Each row of the table belongs to one of 6 point defects in crystals that contain tungsten and gives change in volume per atom, distance to the site's neighbours and density of states near the Fermi level, calculated with r2SCAN in the unnamed code.

```
crystal  crystal structure                      defect  change in volume (%)  mean distance to neighbours (Å)  DOS within 0.4 eV of the Fermi level (states/eV per atom)
WGe                  P2_13                       25% P                -2.023                           2.8270                                                       0.54
W                      bcc  Cu-doped, cell of 32 atoms                -0.603                           2.7448                                                       0.43
NbAl6W              P4/mmm                    2.08% Zn                -0.104                           2.7866                                                       0.35
Rh3W              P6_3/mmc  Ta-doped, cell of 24 atoms                 0.426                           2.7276                                                       0.66
WSi2                I4/mmm  Pt-doped, cell of 48 atoms                 0.482                           2.6479                                                       0.12
WP2                   C2/m  As-doped, cell of 36 atoms                 0.644                           2.6775                                                       0.30
```

The change in volume per atom and the distance to the site's neighbours tend to move in opposite directions: a crystal whose change in volume per atom is larger usually has a smaller distance to the site's neighbours. Compare NbAl6W with 2.08% Zn with Cu-doped W: NbAl6W with 2.08% Zn has the larger change in volume per atom, -0.104 % against -0.603 %, and still its distance to the site's neighbours (2.7866 Å) is larger than that of Cu-doped W (2.7448 Å). Of the crystals in the table, WGe with 25% P has the largest distance to the site's neighbours, 2.8270 Å, and Pt-doped WSi2 the smallest distance to the site's neighbours, 2.6479 Å.